**Volume per atom and effective electron mass across crystals of space group Cm**

Below are the volume per atom and effective electron mass of 15 crystals of space group Cm, each calculated with PBE using VASP 6.6.1.

| crystal | volume per atom (Å³) | electron mass (mₑ) |
|---|---|---|
| ZnHgS2 | 23.3 | 0.078 |
| Mg2SiGeO6 | 10.0 | 0.366 |
| Lu2AlGaO6 | 12.0 | 0.354 |
| Al4GaInN6 | 11.6 | 0.247 |
| Cd12Te2Se9S | 30.5 | 0.057 |
| YScAl8In2N12 | 12.2 | 0.293 |
| AlGa2InSe6 | 26.0 | 0.159 |
| Al2Ga3As4P | 23.1 | 0.069 |
| Zn2Al3InO8 | 10.8 | 0.284 |
| GaInO3 | 12.5 | 0.164 |
| Al3Ga2InN6 | 11.8 | 0.214 |
| Al5InN6 | 11.4 | 0.270 |
| MgZnCdO3 | 13.7 | 0.195 |
| Mg5Te3Se2 | 31.2 | 0.179 |
| AlIn2AsP2 | 25.4 | 0.067 |

As a rule, the effective electron mass is smaller where the volume per atom is larger, with some exceptions. I note an exception in Mg5Te3Se2 and Al2Ga3As4P. The volume per atom is 31.2 Å³ for Mg5Te3Se2 and 23.1 Å³ for Al2Ga3As4P, and the effective electron mass is 0.179 mₑ and 0.069 mₑ, so the effective electron mass of Mg5Te3Se2 is larger. Lu2AlGaO6 and Al3Ga2InN6 have nearly the same volume per atom (12.0 Å³ and 11.8 Å³), but clearly different effective electron masses: 0.354 mₑ and 0.214 mₑ. The crystals that contain oxygen, 5 in number, average 0.273 mₑ in effective electron mass, while the rest average 0.163 mₑ.